The table below gives the shear modulus, elastic constant C44 and Fermi velocity for 12 crystals that contain silicon. All numbers come from PBEsol calculations run in VASP.

| crystal | shear modulus (GPa) | C44 (GPa) | mean Fermi velocity (×10⁵ m/s) |
|---|---|---|---|
| In2Si (antifluorite) | 4 | 3 | 9.189 |
| VRuSi (half-Heusler) | 39 | 47 | 2.314 |
| HfNbSi (P3m1) | 42 | 67 | 4.467 |
| LiPd2Si (Heusler) | 47 | 84 | 7.609 |
| Fe2ReSi (Heusler) | 54 | 109 | 2.870 |
| Pt2SiGe (P4mm) | 70 | 78 | 7.782 |
| HfCo2Si (P4/mmm) | 80 | 96 | 2.942 |
| NiRuSi2 (P4/mmm) | 81 | 88 | 4.779 |
| W2SiB (P-6m2) | 88 | 204 | 3.836 |
| Mn2MoSi (Heusler) | 128 | 128 | 2.306 |
| TiSiCN (P4/mmm) | 148 | 115 | 6.806 |
| TiSiN2 (R-3m) | 249 | 233 | 4.004 |

- The elastic constant C44 ranges from 3 GPa for In2Si to 233 GPa for TiSiN2.
- In most cases, a higher shear modulus goes with a higher elastic constant C44.
- The trend does not hold for NiRuSi2 and Fe2ReSi. NiRuSi2 has a shear modulus of 81 GPa, while Fe2ReSi has 54 GPa. However, NiRuSi2 has an elastic constant C44 of 88 GPa, which is lower than the 109 GPa of Fe2ReSi.